Calculated density of states near the Fermi level, change in volume per atom and distance to the site's neighbours of point defects in crystals that contain platinum

The density of states near the Fermi level, change in volume per atom and distance to the site's neighbours of 12 point defects in crystals that contain platinum are shown below. They were computed with VASP at the PBEsol level.

| crystal | crystal structure | defect | DOS within 0.4 eV of the Fermi level (states/eV per atom) | change in volume (%) | mean distance to neighbours (Å) |
|---|---|---|---|---|---|
| Al6Cu2Pt | P-3m1 | 16.7% Si | 0.29 | -2.102 | 2.471 |
| Ni2PtIrSi4 | Pm | 12.5% As | 0.29 | 1.729 | 2.562 |
| PdPtSi2 | P2_1/m | 6.25% Al, −2% biaxial strain in the (100) plane | 0.24 | 0.079 | 2.605 |
| PdPt3Si4 | Pmc2_1 | 8.33% Ga | 0.29 | 0.653 | 2.676 |
| Al3Ni2Pt | Cmmm | 8.33% Ga | 0.38 | 0.074 | 2.717 |
| Al2NiPt | Pmn2_1 | 25% Ga | 0.33 | 3.664 | 2.721 |
| PdPtTe2 | P2_1/m | 25% Ag | 0.49 | 0.615 | 2.722 |
| PtRhRu2 | Pmm2 | 25% Au | 1.40 | 3.246 | 2.734 |
| AlInPt | I-4m2 | 25% Ag, +3.6% biaxial strain in the (001) plane | 0.37 | 1.093 | 2.777 |
| PtSb2 | Pa-3 | 12.5% Pb | 0.36 | 1.595 | 2.794 |
| Au3Pt4 | R-3m | 6.25% Pd | 0.96 | -0.139 | 2.802 |
| Pd2Pt2Si3Ge | Pm | 16.7% Bi, −1.6% biaxial strain in the (001) plane | 0.37 | 8.909 | 3.004 |

Most crystals with a higher density of states near the Fermi level also show a larger distance to the site's neighbours. Compare PtRhRu2 with 25% Au and Pd2Pt2Si3Ge with 16.7% Bi. The density of states near the Fermi level is 1.40 states/eV per atom for PtRhRu2 with 25% Au and 0.37 states/eV per atom for Pd2Pt2Si3Ge with 16.7% Bi. The distance to the site's neighbours is 2.734 Å for PtRhRu2 with 25% Au and 3.004 Å for Pd2Pt2Si3Ge with 16.7% Bi. So PtRhRu2 with 25% Au has the higher density of states near the Fermi level but the smaller distance to the site's neighbours.

An additional exception involves Al3Ni2Pt with 8.33% Ga and PtSb2 with 12.5% Pb. Al3Ni2Pt with 8.33% Ga has a higher density of states near the Fermi level, with 0.38 states/eV per atom against 0.36 states/eV per atom for PtSb2 with 12.5% Pb. Its distance to the site's neighbours of 2.717 Å is nevertheless smaller than the 2.794 Å of PtSb2 with 12.5% Pb. The smallest distance to the site's neighbours is found for Al6Cu2Pt with 16.7% Si, with 2.471 Å. The largest is found for Pd2Pt2Si3Ge with 16.7% Bi, with 3.004 Å.